The following table gathers 10 crystals of the CsCl type, together with their product of resistivity and mean free path and entropy at 298 K as calculated at the PBEsol level in VASP.

| crystal | resistivity × mean free path (×10⁻¹⁶ Ω m²) | entropy at 298 K (J/(K·mol of atoms)) |
|---|---|---|
| GaCo | 13.7 | 29 |
| NbW | 6.6 | 32 |
| MgPd | 8.1 | 32 |
| HfOs | 22.3 | 35 |
| TaV | 3.8 | 36 |
| ScPt | 7.2 | 44 |
| InPd | 8.9 | 44 |
| CdAg | 8.9 | 47 |
| CaHg | 10.6 | 48 |
| YHg | 12.2 | 51 |

The entropy at 298 K and the product of resistivity and mean free path do not appear to be related in any clear way for these crystals. The entropy at 298 K is highest for YHg, at 51 J/(K·mol of atoms), and lowest for GaCo, at 29 J/(K·mol of atoms).